The following table holds c-axis lattice thermal conductivity at 300 K and mean nearest-neighbour distance of 9 crystals that contain boron, as computed with PET-MAD-S 1.6 in UPET 0.3.1. The mean atomic mass is not a calculated result. It follows directly from the formula.

```
crystal  structure  c-axis lattice thermal conductivity at 300 K (W/(m K))  mean atomic mass (u)  mean nearest-neighbour distance (Å)
LiBO2        I-42d                                                   28.85                    12                               1.5978
B6P           R-3m                                                  127.36                    14                               1.7646
LiGeBO4        I-4                                                   20.35                    22                               1.5866
GaBP2        P-4m2                                                   68.18                    36                               2.1091
AlBAs2         R3m                                                   89.06                    47                               2.1849
AlBAs2       P-4m2                                                   90.93                    47                               2.2264
Al2BAs3      I-4m2                                                   44.89                    48                               2.3089
GaBAs2       P-4m2                                                   52.49                    58                               2.2153
Ga2BAs3      I-4m2                                                   26.97                    63                               2.2966
```

In this table the mean atomic mass and the c-axis lattice thermal conductivity at 300 K show no clear relation. B6P has the highest c-axis lattice thermal conductivity at 300 K in the table, at 127.36 W/(m K), and LiGeBO4 the lowest, at 20.35 W/(m K).